## Table of band gap, density and lattice parameter b for crystals of space group Ama2 that contain gallium

Here I collect 9 crystals of space group Ama2 that contain gallium and give their band gap, density and lattice parameter b, each calculated with PBEsol using GPAW.

| crystal | band gap (eV) | density (g/cm³) | b (Å) |
|---|---|---|---|
| Ga2CdS4 | 0.92 | 4.0 | 7.7376 |
| AgGaS2 | 0.00 | 4.7 | 7.9839 |
| NbCr2Ga | 0.00 | 8.2 | 6.6984 |
| GaAgSe2 | 0.00 | 5.6 | 8.3276 |
| GaAgTe2 | 0.00 | 6.0 | 8.8159 |
| GaInHgTe4 | 0.00 | 6.5 | 8.6214 |
| Ga2HgS4 | 0.58 | 4.9 | 7.7417 |
| ZnGa2S4 | 1.47 | 3.8 | 7.4487 |
| GaInCdS4 | 1.18 | 4.2 | 8.0457 |

Crystals with a larger band gap mostly have a lower density. Ga2HgS4 and AgGaS2 go against this: with 0.58 eV against 0.00 eV, Ga2HgS4 has the larger band gap, while its density (4.9 g/cm³) is higher than that of AgGaS2 (4.7 g/cm³).

Of all the crystals here, NbCr2Ga has the highest density (8.2 g/cm³), while ZnGa2S4 has the lowest (3.8 g/cm³). Of the crystals in the table, 5 contain sulfur. Their mean density is 4.3 g/cm³, while the others average 6.6 g/cm³.

I expect the band gaps from PBEsol to be smaller than measured ones, as they usually are.